## Computed density of states near the Fermi level and Fermi velocity of crystals with the bcc structure

The table lists density of states near the Fermi level and Fermi velocity for 7 crystals with the bcc structure, calculated at the WC level with FLEUR. The geometries were relaxed with PBE prior to these calculations.

```
crystal,DOS within 0.2 eV of the Fermi level (states/eV per atom),mean Fermi velocity (×10⁵ m/s)
V,1.8,3.92
K,0.8,8.16
Ru,2.0,3.64
Nb,1.5,5.53
Ta,1.4,5.88
Mn,2.1,2.68
Ni,1.7,2.59
```

A higher density of states near the Fermi level generally goes with a lower Fermi velocity across these crystals. Compare Ru with Ni: the density of states near the Fermi level is 2.0 states/eV per atom against 1.7 states/eV per atom, while the Fermi velocity is 3.64 ×10⁵ m/s against 2.59 ×10⁵ m/s, so the Fermi velocity of Ru is higher despite its higher density of states near the Fermi level.